### Computed formation energy and mean nearest-neighbour distance for crystals that contain tantalum

This table covers 14 crystals that contain tantalum. Its columns give the formation energy and mean nearest-neighbour distance, computed with MACE-MPA-0 using MACE.

| crystal | structure | formation energy (eV/atom) | mean nearest-neighbour distance (Å) |
|---|---|---|---|
| Ta2W | Fmmm | -0.0453 | 2.779 |
| Ti2Ta | Cmcm | 0.0651 | 2.778 |
| Zr3Ti4TaSi8 | Pmm2 | -0.5002 | 2.623 |
| Sr2TaBiO6 | P4/mmm | -2.4879 | 2.240 |
| Ta3CN2 | P-6m2 | -0.7875 | 2.232 |
| Ta3SnO6 | P6_3/mcm | -2.2353 | 2.162 |
| Ta3CrN4 | R-3m | -0.8246 | 2.148 |
| RbTaO3 | R3m | -2.7178 | 2.123 |
| KLiTa2O6 | R32 | -2.7769 | 2.099 |
| YTaPb2O6 | Pmm2 | -2.4619 | 2.080 |
| SrTa2O6 | P-31m | -3.2002 | 2.070 |
| LaTaGe2O6 | C2/m | -2.3600 | 2.031 |
| Li5TaO5 | C2/m | -2.4614 | 1.990 |
| Ta3NbO10 | Cm | -2.9581 | 1.953 |

- Now compare the mean nearest-neighbour distance with the formation energy. Crystals whose mean nearest-neighbour distance is larger mostly have a higher formation energy too. This is a tendency, not a strict rule.
- Compare RbTaO3 with LaTaGe2O6. The mean nearest-neighbour distance is 2.123 Å for RbTaO3 and 2.031 Å for LaTaGe2O6. The formation energy is -2.7178 eV/atom for RbTaO3 and -2.3600 eV/atom for LaTaGe2O6. So here the trend breaks, since the formation energy of RbTaO3 is lower.
- In the table, Ti2Ta has the highest formation energy. That value is 0.0651 eV/atom. At the other end sits SrTa2O6, with -3.2002 eV/atom.
- The mean nearest-neighbour distance of Ta3CrN4 is 2.148 Å. That of RbTaO3 is 2.123 Å, nearly the same. But their formation energy values, -0.8246 eV/atom and -2.7178 eV/atom, are clearly apart.
- Take the 9 crystals that contain oxygen as one group. Their formation energy averages -2.6288 eV/atom. Everything else averages -0.4185 eV/atom.